Crystals that contain oxygen: calculated minimum direct gap and formation energy

We calculated the minimum direct gap and formation energy of 8 crystals that contain oxygen with r2SCAN+D3(BJ) as implemented in GPAW 26.7.0, and the table that follows reports the values obtained. The mean atomic mass listed for each crystal follows from its formula alone and does not come from the calculations.

| crystal | mean atomic mass (u) | minimum direct gap (eV) | formation energy (eV/atom) |
|---|---|---|---|
| ZnO (P4_2/mnm) | 40.7 | 1.230 | -1.60 |
| ScHO2 (P6_3/mmc) | 19.5 | 4.677 | -2.78 |
| MgGeO3 (Pnma) | 29.0 | 3.921 | -2.31 |
| ZnSn5O6 (Pm) | 62.9 | 1.931 | -1.35 |
| Cu2SO4 (P2/c) | 31.9 | 1.222 | -0.85 |
| CaPbO2 (P-6m2) | 69.8 | 2.263 | -2.03 |
| TaNb2VO10 (Pm) | 41.3 | 2.475 | -2.78 |
| ZnBeO2 (P3m1) | 26.6 | 2.836 | -2.14 |

Crystals with a higher formation energy tend to have a smaller minimum direct gap, although the trend is not strict. Not all crystals follow the trend, as MgGeO3 and TaNb2VO10 show. The formation energy is higher for MgGeO3 (-2.31 eV/atom versus -2.78 eV/atom), but the minimum direct gap of MgGeO3, 3.921 eV, is larger than that of TaNb2VO10, 2.475 eV.